We calculated the ionisation energy, band gap and electron affinity of 7 films with (001) faces with HSE06@PBE as implemented in GPAW 26.7.0, and the table that follows reports the values obtained. The geometries entering the calculations had been obtained earlier by relaxation with PBE.

```
crystal          crystal structure                     film  ionisation energy (eV)  band gap (eV)  electron affinity (eV)
MgH2(001)                   rutile                   12.0 Å                   6.193            4.5                     1.7
KBr(001)                 rock salt                   13.4 Å                   6.525            5.2                     1.3
BaAg2SnSe4(001)               I222                    8.6 Å                   5.798            1.8                     4.0
SrTe2(001)                    Pa-3                   11.9 Å                   5.407            2.2                     3.2
ZrO2(001)                   P2_1/c                    8.0 Å                   8.364            5.8                     2.5
CaSe(001)                rock salt                   17.9 Å                   5.392            3.3                     2.1
MgZnS2(001)                      –  10 Å, Zn at the surface                   6.316            1.2                     5.1
```

On the whole, the electron affinity is smaller where the band gap is larger, even if not every pair of crystals follows this pattern. Not all crystals follow the trend, as ZrO2(001) and MgH2(001) show. The band gap is larger for ZrO2(001) (5.8 eV versus 4.5 eV), but the electron affinity of ZrO2(001), 2.5 eV, is larger than that of MgH2(001), 1.7 eV. Within the table, MgZnS2(001) has the largest electron affinity, at 5.1 eV, while KBr(001) has the smallest, at 1.3 eV.